Crystals of space group P6_3mc and their minimum direct gap, elastic constant C12, shear modulus and lattice parameter a

We use the unnamed code with rVV10 to calculate the minimum direct gap, elastic constant C12, shear modulus and lattice parameter a of 7 crystals of space group P6_3mc. The table shows the results.

```
crystal	minimum direct gap (eV)	C12 (GPa)	shear modulus (GPa)	a (Å)
NiO2	0.970	88	45.0	2.843
ZnPbS2	1.463	37	16.1	3.934
MoTeSe	1.136	35	29.2	3.477
WTeSe	1.204	30	31.9	3.472
GaInS2	0.558	26	17.3	3.789
ZnPbTe2	0.990	26	11.7	4.400
In2SeS	0.246	22	13.8	4.027
```

The order of the crystals by shear modulus is the exact reverse of their order by lattice parameter a, without exception. NiO2 has the highest shear modulus in the table (45.0 GPa), and ZnPbTe2 has the lowest shear modulus (11.7 GPa). Averaged over the 3 crystals that contain sulfur, the shear modulus is 15.7 GPa. For the remaining crystals, the mean is 29.4 GPa.